# Summary of shear modulus, Poisson's ratio, mean nearest-neighbour distance and elastic constant C13 in crystals of three elements

Using MACE with MACE-MPA-0+D3(BJ), we computed the shear modulus, Poisson's ratio, mean nearest-neighbour distance and elastic constant C13 of 12 crystals of three elements. The table summarizes the results.

| crystal | structure | shear modulus (GPa) | Poisson's ratio | mean nearest-neighbour distance (Å) | C13 (GPa) |
|---|---|---|---|---|---|
| Mg3SeO6 | R-3 | 77 | 0.27 | 1.89 | 89 |
| TiSiC2 | P6_3mc | 55 | 0.36 | 1.91 | 108 |
| LuTaO4 | I-4m2 | 49 | 0.37 | 2.01 | 129 |
| Sc3In2N5 | R-3m | 118 | 0.24 | 2.26 | 94 |
| MoSeS | P6_3mc | 40 | 0.26 | 2.45 | 18 |
| Ga6SbAs5 | P3m1 | 32 | 0.30 | 2.47 | 39 |
| Ga2TeSe | P-3m1 | 19 | 0.25 | 2.50 | 15 |
| Hf2SeS3 | P3m1 | 25 | 0.24 | 2.55 | 8 |
| Zr5SeS9 | P3m1 | 23 | 0.28 | 2.57 | 15 |
| SiBiTe3 | P-31m | 17 | 0.28 | 2.61 | 19 |
| SiSn3Se8 | P-3m1 | 17 | 0.26 | 2.66 | 9 |
| Bi2Te2Se | R3m | 17 | 0.29 | 3.02 | 25 |

Mean shear modulus: 18 GPa for the 3 crystals that contain tellurium, 48 GPa for the others. Crystals with a larger mean nearest-neighbour distance tend to have a lower shear modulus. Despite a mean nearest-neighbour distance of 2.26 Å, larger than the 1.91 Å of TiSiC2, Sc3In2N5 has a shear modulus of 118 GPa, which is higher than the 55 GPa of TiSiC2.